This table covers 6 crystals that contain nitrogen. For each crystal it gives the density and net spin moment per atom. The values come from calculations with PBEsol, run in the unnamed code.

| crystal | density (g/cm³) | net moment per atom (μB) |
|---|---|---|
| HoN (rock salt) | 10.695 | 2.004 |
| Ta5Cr5N12 (P321) | 10.253 | 0.320 |
| HfVN2 (R3m) | 8.543 | 0.285 |
| ZrTi2Cr2N5 (R3m) | 6.331 | 0.464 |
| VSnN2F2 (Pm) | 5.300 | 0.166 |
| VSiN2F2 (Pm) | 3.070 | 0.167 |

Crystals with a higher density mostly have a larger net spin moment per atom as well. Ta5Cr5N12 and ZrTi2Cr2N5 form an exception. Ta5Cr5N12 has the higher density of the two, with 10.253 g/cm³ against 6.331 g/cm³. Its net spin moment per atom, however, is smaller, with 0.320 μB against 0.464 μB. The mean density is 5.638 g/cm³ for the 3 crystals that contain vanadium. It is 9.093 g/cm³ for all other crystals. No crystal in the table has a density above that of HoN, which is 10.695 g/cm³. None has a density below that of VSiN2F2, which is 3.070 g/cm³.